## Computed maximum gap near the Fermi level and maximum atomic spin moment of selected point defects in crystals that contain zinc

We computed the maximum gap near the Fermi level and maximum atomic spin moment of 6 point defects in crystals that contain zinc with HISS in the unnamed plane-wave code. The values are listed below.

```
crystal     crystal structure                      defect  max. gap near the Fermi level (eV)  max. spin moment of an atom (μB)
ZnS                  wurtzite  Rh-doped, cell of 36 atoms                                 2.8                              2.01
InGaZnO4                  R3m  Ag-doped, cell of 28 atoms                                 2.5                              0.91
ZnGeO3                   Pnma   P-doped, cell of 40 atoms                                 2.5                              0.39
Cu2ZnSnS4                 I-4  Fe-doped, cell of 32 atoms                                 2.1                              3.58
ZnTe              zinc blende  Ir-doped, cell of 32 atoms                                 1.6                              1.74
Cu2ZnSnSe4              I-42m  Nb-doped, cell of 40 atoms                                 1.5                              0.76
```

The maximum gap near the Fermi level is largest for Rh-doped ZnS (2.8 eV) and smallest for Nb-doped Cu2ZnSnSe4 (1.5 eV). No clear trend links the maximum atomic spin moment to the maximum gap near the Fermi level in this table.